Calculations with MACE-MPA-0 in MACE 0.3.16 were carried out for 14 point defects in crystals that contain gallium. The table gives the resulting change in volume per atom and distance to the site's neighbours.

| crystal | crystal structure | defect | change in volume (%) | mean distance to neighbours (Å) |
|---|---|---|---|---|
| GaP | zinc blende | In-doped, cell of 32 atoms | 1.7 | 2.5379 |
| Ga2AgAsSe2 | I-4m2 | Ge-doped, cell of 30 atoms | 0.1 | 2.4900 |
| Ga3Sb2As | Cmc2_1 | 4.17% Si | -0.3 | 2.5788 |
| AlGaIn2P4 | P-4m2 | 12.5% Sn | 0.0 | 2.5670 |
| Li3Ga2Ag3 | P-6m2 | In-doped, cell of 24 atoms | 2.0 | 2.9199 |
| GaAlP2 | Pmc2_1 | Zn-doped, cell of 32 atoms | 0.4 | 2.3908 |
| YGaO3 | P6_3cm | Al-doped, cell of 30 atoms | -1.0 | 1.9202 |
| Ga4Sb3As | R3m | Si-doped, cell of 32 atoms | -0.7 | 2.4618 |
| AlGa | R-3m | 12.5% Sn | 3.4 | 2.9723 |
| Al2Ga3InP6 | Pmm2 | Pb-doped, cell of 24 atoms | 3.4 | 2.6687 |
| AlGaInSb2P | C222_1 | Si-doped, cell of 24 atoms | -0.5 | 2.6151 |
| AlGaAsN | P3m1 | 11.1% S | 0.1 | 2.4069 |
| Al3Ga3AsP5 | Cm | Pb-doped, cell of 24 atoms | 2.9 | 2.6373 |
| AlGa5N6 | P3m1 | 6.67% Si | -1.1 | 1.7951 |

A larger change in volume per atom mostly goes together with a larger distance to the site's neighbours in this table. One departure from the trend concerns Zn-doped GaAlP2 and Si-doped AlGaInSb2P. With a change in volume per atom of 0.4 %, Zn-doped GaAlP2 lies above Si-doped AlGaInSb2P at -0.5 %, but its distance to the site's neighbours, 2.3908 Å, is smaller than that of Si-doped AlGaInSb2P, 2.6151 Å. The tendency likewise fails for Ge-doped Ga2AgAsSe2 relative to Ga3Sb2As with 4.17% Si. With values of 0.1 % and -0.3 %, the change in volume per atom of Ge-doped Ga2AgAsSe2 is larger, whereas its distance to the site's neighbours (2.4900 Å) is smaller than that of Ga3Sb2As with 4.17% Si (2.5788 Å). Of the crystals in the table, AlGa with 12.5% Sn has the largest distance to the site's neighbours at 2.9723 Å, and AlGa5N6 with 6.67% Si the smallest at 1.7951 Å.